## Lattice parameter a and elastic constant C12 of crystals of space group I-4m2 that contain phosphorus

The table below gives lattice parameter a and elastic constant C12 for 11 crystals of space group I-4m2 that contain phosphorus, calculated with LDA using VASP 6.6.1. Keep in mind that the mean atomic mass is fixed by the formula alone and is not a calculated result.

| crystal | a (Å) | mean atomic mass (u) | C12 (GPa) |
|---|---|---|---|
| Ga5SbAs2P2 | 3.97 | 68.2 | 27 |
| Ga3As2P | 3.92 | 65.0 | 28 |
| In5SbAs2P2 | 4.27 | 90.8 | 30 |
| Ga3AsP2 | 3.87 | 57.7 | 30 |
| In3As2P | 4.23 | 87.5 | 31 |
| In3AsP2 | 4.17 | 80.2 | 31 |
| Al5SbAs2P2 | 4.00 | 46.8 | 32 |
| Al3As2P | 3.95 | 43.6 | 34 |
| Al3AsP2 | 3.90 | 36.3 | 36 |
| Al2InP3 | 3.94 | 43.6 | 38 |
| GaB2PN2 | 2.96 | 25.1 | 42 |

The highest elastic constant C12 here is that of GaB2PN2, 42 GPa, and the lowest is that of Ga5SbAs2P2, 27 GPa. The elastic constant C12 and the mean atomic mass mostly move in opposite directions: a higher elastic constant C12 usually comes with a lower mean atomic mass. Compare In3As2P with Ga3As2P. Although In3As2P has the higher elastic constant C12 (31 GPa, against 28 GPa), its mean atomic mass of 87.5 u is higher than the 65.0 u of Ga3As2P. The same happens for In5SbAs2P2 and Ga5SbAs2P2. Although In5SbAs2P2 has a higher elastic constant C12 (30 GPa, against 27 GPa for Ga5SbAs2P2), its mean atomic mass is higher, at 90.8 u compared with 68.2 u. Of the crystals in the table, 3 contain antimony. Their elastic constant C12 averages 30 GPa, while the other crystals average 34 GPa.